# Computed formation energy, density of states near the Fermi level and mean nearest-neighbour distance of crystals of three elements

The table lists 9 crystals of three elements with their formation energy, density of states near the Fermi level and mean nearest-neighbour distance, calculated with MS-PBEl in VASP 6.6.1.

| crystal | formation energy (eV/atom) | DOS within 0.2 eV of the Fermi level (states/eV per atom) | mean nearest-neighbour distance (Å) |
|---|---|---|---|
| NbVN2 (P3m1) | -0.675 | 0.427 | 1.911 |
| VMo2N3 (R32) | -0.504 | 0.513 | 2.128 |
| ZrMoN2 (P-6m2) | -0.751 | 0.441 | 2.194 |
| ZrHfN2 (P-6m2) | -1.655 | 0.261 | 2.271 |
| BaRh2B2 (I4/mmm) | -0.470 | 0.236 | 2.376 |
| Nb2CuSi2 (Immm) | -0.493 | 0.435 | 2.454 |
| Hf2AlSi2 (Immm) | -0.602 | 0.393 | 2.556 |
| In4NiPd (P4/mmm) | -0.298 | 0.445 | 2.698 |
| TiNbAl4 (Amm2) | -0.397 | 0.408 | 2.730 |

Crystals with a higher formation energy mostly have a larger mean nearest-neighbour distance as well. The tendency does not hold for NbVN2 and ZrHfN2. Although NbVN2 has the higher formation energy, -0.675 eV/atom compared with -1.655 eV/atom, its mean nearest-neighbour distance of 1.911 Å is smaller than the 2.271 Å of ZrHfN2. The mean nearest-neighbour distance ranges from 1.911 Å for NbVN2 to 2.730 Å for TiNbAl4.